A comparison of formation energy and volume per atom across crystals that contain titanium

This table summarises the formation energy and volume per atom of 7 crystals that contain titanium. The values are not measured but were calculated with PBEsol in VASP 6.6.1. It should be kept in mind that the mean atomic mass is determined by the formula, not by the calculations.

| crystal | structure | mean atomic mass (u) | formation energy (eV/atom) | volume per atom (Å³) |
|---|---|---|---|---|
| Ti2TaNbAl12 | Pmmm | 43.3 | -0.3928 | 15.602 |
| ZrTi7Si8 | Amm2 | 40.7 | -0.6085 | 14.723 |
| Ti8Si7Ge | Fmmm | 40.8 | -0.6061 | 14.296 |
| Ti2CoNi3Si6 | Amm2 | 41.6 | -0.5192 | 13.582 |
| TiMnAlPt | F-43m | 81.2 | -0.7315 | 13.371 |
| Ti3Co3Si2Ge | P-6 | 49.9 | -0.8051 | 12.785 |
| ZrTiW2N4 | Pmm2 | 70.3 | -1.0054 | 10.256 |

A higher formation energy is, for the most part, accompanied by a larger volume per atom. One departure concerns Ti2CoNi3Si6 and ZrTi7Si8. With a formation energy of -0.5192 eV/atom, Ti2CoNi3Si6 exceeds ZrTi7Si8 (-0.6085 eV/atom), while its volume per atom, at 13.582 Å³, is smaller than that of ZrTi7Si8, at 14.723 Å³. Ti2TaNbAl12 stands at the upper end of the range, with a volume per atom of 15.602 Å³, and ZrTiW2N4 at the lower end, with 10.256 Å³.